# Calculated density of states near the Fermi level and volume per atom: crystals that contain gallium

Here 8 crystals that contain gallium are listed with density of states near the Fermi level and volume per atom. These values were calculated in VASP with MS0. No calculation enters the mean atomic mass. It is fixed by the composition.

| crystal | structure | DOS within 0.2 eV of the Fermi level (states/eV per atom) | mean atomic mass (u) | volume per atom (Å³) |
|---|---|---|---|---|
| GaIr | Pnma | 0.45 | 130.97 | 14.484 |
| GaIr | R-3m | 0.55 | 130.97 | 13.976 |
| Hf2GaC | P6_3/mmc | 0.28 | 109.68 | 15.932 |
| Ga2In2Sb3As | R3m | 0.06 | 101.16 | 30.378 |
| GaSe | I4/mmm | 0.13 | 74.35 | 20.414 |
| GaMo2C | P6_3/mmc | 0.53 | 68.41 | 13.131 |
| Zr2GaC | P6_3/mmc | 0.33 | 66.05 | 16.920 |
| Ga2In2AsN3 | R3m | 0.07 | 60.75 | 16.153 |

Of the crystals in the table, GaIr (R-3m) has the highest density of states near the Fermi level, at 0.55 states/eV per atom. The lowest density of states near the Fermi level belongs to Ga2In2Sb3As, at 0.06 states/eV per atom. In most pairs of crystals, the one with the larger volume per atom has the lower density of states near the Fermi level. One exception is GaIr (R-3m). Its volume per atom of 13.976 Å³ exceeds the 13.131 Å³ of GaMo2C. Its density of states near the Fermi level, 0.55 states/eV per atom, is nevertheless higher than the 0.53 states/eV per atom of GaMo2C. The crystals Hf2GaC and Ga2In2AsN3 have nearly the same volume per atom, 15.932 Å³ and 16.153 Å³. Their density of states near the Fermi level differs clearly, with 0.28 states/eV per atom for Hf2GaC and 0.07 states/eV per atom for Ga2In2AsN3.